For 11 crystals with the Heusler structure, the formation energy and lattice parameter a were calculated with r2SCAN using VASP 6.6.1. The values are given below.

```
crystal  formation energy (eV/atom)   a (Å)
Al2CoNi                       −0.64  5.7168
NbAlNi2                       −0.46  5.9447
LiNi2Sn                       −0.25  5.9473
Zn2FeSi                        0.43  6.0033
BeAgPt2                       −0.09  6.1054
ZnNi2Pb                        0.10  6.1118
ScNi2Sn                       −0.55  6.2173
Li2CdGe                       −0.25  6.3953
Mg2AuAs                       −0.46  6.6620
ScInAu2                       −0.70  6.7447
NaSrIn2                       −0.33  7.8088
```

The lowest formation energy is obtained for ScInAu2 (−0.70 eV/atom) and the highest formation energy for Zn2FeSi (0.43 eV/atom). When lattice parameter a is compared with formation energy, no clear pattern is found for these crystals.